This table lists 11 point defects in crystals that contain silicon together with their distance to the site's neighbours and change in volume per atom, each computed with BEEF-vdW as implemented in VASP 6.6.1.

```
crystal   crystal structure                      defect  mean distance to neighbours (Å)  change in volume (%)
PtSi                   Pnma                      25% Cu                           2.6509                -2.518
SiTe2             CdI2 type                    11.1% Au                           2.8167                -0.087
CoSi2              fluorite  Cr-doped, cell of 24 atoms                           2.2826                 0.228
SiGe5                  C2/m  Ga-doped, cell of 24 atoms                           2.4707                 0.246
Hf5Si3             P6_3/mcm                      10% Zr                           3.1941                 0.438
HfNi2Si2             I4/mmm  Ge-doped, cell of 45 atoms                           2.3373                 0.472
Si4GeC2                 R3m  Sn-doped, cell of 42 atoms                           2.4728                 1.393
Si3N4                P6_3/m  Cr-doped, cell of 28 atoms                           1.8454                 1.778
WSi2                 P6_222                     16.7% S                           2.6713                 2.499
Nb2Si3C5               P3m1  Ge-doped, cell of 40 atoms                           2.4262                 2.696
NiSi2              fluorite  In-doped, cell of 48 atoms                           2.6675                 4.372
```

The largest change in volume per atom in the table belongs to In-doped NiSi2 (4.372 %), and the smallest to PtSi with 25% Cu (-2.518 %). The data provide no clear evidence of a correlation between the change in volume per atom and the distance to the site's neighbours.